Here you find 6 films with (110) faces, each with its minimum direct gap, electron affinity and ionisation energy. These numbers come from r2SCAN calculations run in GPAW 26.7.0. The atomic positions and cell shapes were relaxed with PBEsol first.

| crystal | crystal structure | film | minimum direct gap (eV) | electron affinity (eV) | ionisation energy (eV) |
|---|---|---|---|---|---|
| GaCuSe2(110) | I-42d | 7.9 Å | 1.4 | 3.903 | 5.31 |
| BiVO4(110) | I4_1/amd | 10.3 Å | 2.8 | 5.137 | 7.90 |
| InCuSe2(110) | I-42d | 8.2 Å | 0.9 | 4.259 | 5.17 |
| TlCuSe2(110) | I-42d | 6.2 Å | 0.4 | 4.721 | 5.08 |
| CdTe(110) | – | 9 Å, Te at the surface | 1.9 | 3.621 | 5.52 |
| Ca2ZnN2(110) | I4/mmm | 10.0 Å | 1.4 | 2.414 | 3.66 |

Crystals with a larger minimum direct gap mostly have a higher ionisation energy as well. Ca2ZnN2(110) and InCuSe2(110) go against this tendency. With a minimum direct gap of 1.4 eV, Ca2ZnN2(110) is above InCuSe2(110) (0.9 eV), while the ionisation energy of Ca2ZnN2(110), 3.66 eV, is lower than that of InCuSe2(110), 5.17 eV.